### Computed values of density and volume per atom for crystals of space group Ima2

In the table I have put together the density and volume per atom of 8 crystals of space group Ima2. I calculated every value myself in VASP at the LDA level.

```
crystal     density (g/cm³)  volume per atom (Å³)
MgZnO2                4.219                  12.0
Cs2FeAsI              5.052                  34.4
HfSiO4                3.049                  24.6
AlGa2InSb4            5.413                  29.5
HfSnN2                8.347                  16.2
Ta2NbC3              11.553                  11.8
ZnSiN2                4.345                  11.6
GaAlSb2               4.989                  28.3
```

At the top of the range for density is Ta2NbC3 with 11.553 g/cm³, and at the bottom is HfSiO4 with 3.049 g/cm³. I could not find any clear relation between the density and the volume per atom in this table. I used the relation that density equals mean atomic mass over volume per atom. For masses in u and volumes in Å³, the factor 1.6605 converts this to g/cm³.